**Table of band gap and volume per atom for crystals that contain selenium**

Using the unnamed code with PBE, we computed band gap and volume per atom for 18 crystals that contain selenium. The values follow.

| crystal | structure | band gap (eV) | volume per atom (Å³) |
|---|---|---|---|
| Be4Se3S | P-43m | 2.601 | 16.6 |
| Ge4Se7S | C2 | 1.684 | 29.1 |
| ZnCd3SeS3 | Pmm2 | 1.015 | 25.3 |
| ZnCdSeS | Pmm2 | 0.888 | 24.7 |
| Zn6Be4Te6Se3S | Pm | 0.764 | 24.2 |
| Cd3SeS2 | P3m1 | 0.604 | 27.2 |
| Zr3TiSe8 | Amm2 | 0.525 | 29.6 |
| Pb4SeS3 | Cmmm | 0.418 | 27.8 |
| RbCa2AsSe | I-4m2 | 0.330 | 41.1 |
| Zn4Cd2Te2SeS3 | Cm | 0.284 | 25.6 |
| LiInTeSe | P3m1 | 0.271 | 24.9 |
| Y3Au3Se5S | R3 | 0.000 | 27.3 |
| CdNi3Ge4Se8 | Pm | 0.000 | 23.5 |
| Zr4Se3S | Pm-3m | 0.000 | 20.0 |
| Cr3Se4 | C2/m | 0.000 | 20.0 |
| InCuSe2 | I-42d | 0.000 | 25.4 |
| Ti2SeS | P-6m2 | 0.000 | 16.0 |
| GeBiSbSe4 | I-4m2 | 0.000 | 27.4 |

Values of volume per atom run from 16.0 Å³ (Ti2SeS) up to 41.1 Å³ (RbCa2AsSe). In this set, the band gap does not follow the volume per atom in any clear way. The volume per atom of Ge4Se7S (29.1 Å³) is close to that of Zr3TiSe8 (29.6 Å³), while the band gaps differ clearly (1.684 eV and 0.525 eV).